# Calculated maximum gap near the Fermi level, change in volume per atom and distance to the site's neighbours for point defects in crystals that contain nickel

For 9 point defects in crystals that contain nickel I calculated the maximum gap near the Fermi level, change in volume per atom and distance to the site's neighbours with r2SCAN, using the unnamed plane-wave code. The results are in the table.

```json
[
  {"crystal": "Na2NiO2", "crystal structure": "Immm", "defect": "Au-doped, cell of 35 atoms", "max. gap near the Fermi level (eV)": 0.9, "change in volume (%)": 3.1, "mean distance to neighbours (Å)": 2.154},
  {"crystal": "MnNiF6", "crystal structure": "R-3", "defect": "Ti-doped, cell of 32 atoms", "max. gap near the Fermi level (eV)": 1.8, "change in volume (%)": 2.2, "mean distance to neighbours (Å)": 1.867},
  {"crystal": "Zr3Ni3Sb4", "crystal structure": "I-43d", "defect": "Ir-doped, cell of 40 atoms", "max. gap near the Fermi level (eV)": 0.5, "change in volume (%)": 1.2, "mean distance to neighbours (Å)": 2.720},
  {"crystal": "Mg4NiO5", "crystal structure": "C2/m", "defect": "Ga-doped, cell of 50 atoms", "max. gap near the Fermi level (eV)": 2.3, "change in volume (%)": 0.6, "mean distance to neighbours (Å)": 2.027},
  {"crystal": "BaNi2As2O8", "crystal structure": "R-3", "defect": "Ir-doped, cell of 52 atoms", "max. gap near the Fermi level (eV)": 1.0, "change in volume (%)": 0.5, "mean distance to neighbours (Å)": 1.861},
  {"crystal": "Ni2SiO4", "crystal structure": "spinel", "defect": "P-doped, cell of 56 atoms", "max. gap near the Fermi level (eV)": 2.2, "change in volume (%)": 0.3, "mean distance to neighbours (Å)": 1.556},
  {"crystal": "MgTiNi2Sb2", "crystal structure": "I-42d", "defect": "12.5% Te", "max. gap near the Fermi level (eV)": 0.4, "change in volume (%)": 0.3, "mean distance to neighbours (Å)": 2.839},
  {"crystal": "TiNiO3", "crystal structure": "R-3", "defect": "Cr-doped, cell of 40 atoms", "max. gap near the Fermi level (eV)": 2.0, "change in volume (%)": 0.1, "mean distance to neighbours (Å)": 2.002},
  {"crystal": "ZrHf2Ni4Sb4", "crystal structure": "I-42m", "defect": "Co-doped, cell of 44 atoms", "max. gap near the Fermi level (eV)": 0.6, "change in volume (%)": 0.1, "mean distance to neighbours (Å)": 2.624}
]
```

In terms of maximum gap near the Fermi level, Ga-doped Mg4NiO5 was at the top with 2.3 eV and MgTiNi2Sb2 with 12.5% Te at the bottom with 0.4 eV. There was a general tendency for a larger maximum gap near the Fermi level to go with a smaller distance to the site's neighbours.

One exception was Ga-doped Mg4NiO5: its maximum gap near the Fermi level was larger than that of Ir-doped BaNi2As2O8 (2.3 eV against 1.0 eV), yet its distance to the site's neighbours was larger (2.027 Å against 1.861 Å). I split the table into the 3 crystals that contain antimony and the remainder. The mean maximum gap near the Fermi level was 0.5 eV for the first group and 1.7 eV for the second.